Here are 9 crystals of space group R3 with their elastic constant C33 and mean nearest-neighbour distance, calculated with MACE-MPA-0 using MACE.

```json
[
  {"crystal": "Na2TaNbS6", "C33 (GPa)": 64, "mean nearest-neighbour distance (Å)": 2.4124},
  {"crystal": "Mg6TeSeS4", "C33 (GPa)": 67, "mean nearest-neighbour distance (Å)": 2.5075},
  {"crystal": "Li2BiSbO6", "C33 (GPa)": 88, "mean nearest-neighbour distance (Å)": 2.0526},
  {"crystal": "KLiBi2O6", "C33 (GPa)": 106, "mean nearest-neighbour distance (Å)": 2.1775},
  {"crystal": "ScInBi2O6", "C33 (GPa)": 118, "mean nearest-neighbour distance (Å)": 2.1527},
  {"crystal": "KLiTa2O6", "C33 (GPa)": 199, "mean nearest-neighbour distance (Å)": 2.0288},
  {"crystal": "Mn2FeSnO6", "C33 (GPa)": 229, "mean nearest-neighbour distance (Å)": 2.0206},
  {"crystal": "Ti3AlO6", "C33 (GPa)": 256, "mean nearest-neighbour distance (Å)": 1.9509},
  {"crystal": "LaScAlGaO6", "C33 (GPa)": 271, "mean nearest-neighbour distance (Å)": 2.0004}
]
```

The largest mean nearest-neighbour distance belongs to Mg6TeSeS4 (2.5075 Å), while Ti3AlO6 has the smallest (1.9509 Å). On the whole, the mean nearest-neighbour distance falls as the elastic constant C33 rises in this table. Mg6TeSeS4 and Na2TaNbS6 go the other way. The elastic constant C33 is 67 GPa for Mg6TeSeS4 and 64 GPa for Na2TaNbS6, so higher for Mg6TeSeS4, but the mean nearest-neighbour distance of Mg6TeSeS4 is larger, 2.5075 Å against 2.4124 Å. Calculations of this kind don't show whether all of these crystals can actually be made, and some of them exist only on paper.